### Table of volume per atom and elastic constant C13 for crystals that contain bromine

For 6 crystals that contain bromine, the volume per atom and elastic constant C13 were calculated with PBEsol, using VASP 6.6.1, and are collected in the table.

```
crystal   structure  volume per atom (Å³)  C13 (GPa)
Sc3C2Br       P-3m1                 15.36         43
PbBrF        P4/nmm                 21.59         39
Sr2BrN         R-3m                 23.88         28
Mg4AsBr5      P-62m                 28.67         12
AgBr       wurtzite                 28.89         33
KZrPBr2       P-6m2                 30.84         16
```

Where the elastic constant C13 is higher, the volume per atom is usually smaller. Not all crystals follow this pattern. For AgBr, the elastic constant C13 is 33 GPa and thus higher than the 28 GPa of Sr2BrN, while the volume per atom of AgBr (28.89 Å³) is larger than that of Sr2BrN (23.88 Å³). The largest volume per atom in the table is found for KZrPBr2 (30.84 Å³), the smallest for Sc3C2Br (15.36 Å³).